### Volume per atom, density of states near the Fermi level and density of crystals that contain titanium

Here are the volume per atom, density of states near the Fermi level and density for 10 crystals that contain titanium. All values were calculated with HSE03, using the unnamed plane-wave code.

```json
[
  {"crystal": "Ti4W5", "structure": "P-3m1", "volume per atom (Å³)": 15.987, "DOS within 0.2 eV of the Fermi level (states/eV per atom)": 0.99, "density (g/cm³)": 12.82},
  {"crystal": "TiAl", "structure": "P4/mmm", "volume per atom (Å³)": 16.052, "DOS within 0.2 eV of the Fermi level (states/eV per atom)": 0.61, "density (g/cm³)": 3.87},
  {"crystal": "Ti2Pd3MoGe3", "structure": "Amm2", "volume per atom (Å³)": 15.319, "DOS within 0.2 eV of the Fermi level (states/eV per atom)": 0.56, "density (g/cm³)": 8.78},
  {"crystal": "TiMo3", "structure": "Immm", "volume per atom (Å³)": 15.449, "DOS within 0.2 eV of the Fermi level (states/eV per atom)": 0.50, "density (g/cm³)": 9.02},
  {"crystal": "TiAl3Ni2", "structure": "P-3m1", "volume per atom (Å³)": 13.422, "DOS within 0.2 eV of the Fermi level (states/eV per atom)": 0.42, "density (g/cm³)": 5.08},
  {"crystal": "Ti2TaPd3Ge3", "structure": "Amm2", "volume per atom (Å³)": 15.541, "DOS within 0.2 eV of the Fermi level (states/eV per atom)": 0.37, "density (g/cm³)": 9.66},
  {"crystal": "HfTi3CN3", "structure": "Pm-3m", "volume per atom (Å³)": 10.125, "DOS within 0.2 eV of the Fermi level (states/eV per atom)": 0.32, "density (g/cm³)": 7.71},
  {"crystal": "Ti2GeC", "structure": "P6_3/mmc", "volume per atom (Å³)": 13.140, "DOS within 0.2 eV of the Fermi level (states/eV per atom)": 0.31, "density (g/cm³)": 5.70},
  {"crystal": "Ti2AlC", "structure": "P6_3/mmc", "volume per atom (Å³)": 13.718, "DOS within 0.2 eV of the Fermi level (states/eV per atom)": 0.26, "density (g/cm³)": 4.08},
  {"crystal": "ZrTi3C4", "structure": "Cmmm", "volume per atom (Å³)": 10.751, "DOS within 0.2 eV of the Fermi level (states/eV per atom)": 0.10, "density (g/cm³)": 5.46}
]
```

Crystals with a higher density of states near the Fermi level mostly have a larger volume per atom as well. This does not hold for Ti2Pd3MoGe3 and Ti2TaPd3Ge3. Although Ti2Pd3MoGe3 has a higher density of states near the Fermi level, 0.56 states/eV per atom against 0.37 states/eV per atom, its volume per atom of 15.319 Å³ is smaller than the 15.541 Å³ of Ti2TaPd3Ge3. A further case is HfTi3CN3 compared with Ti2AlC. Their density of states near the Fermi level values are 0.32 states/eV per atom and 0.26 states/eV per atom, so the higher density of states near the Fermi level belongs to HfTi3CN3, while their volume per atom values are 10.125 Å³ and 13.718 Å³, which means the volume per atom of HfTi3CN3 is smaller. TiAl has the largest volume per atom in the table, 16.052 Å³, and HfTi3CN3 the smallest, 10.125 Å³. On average, the volume per atom is 11.934 Å³ for the 4 crystals that contain carbon and 15.295 Å³ for the remaining ones.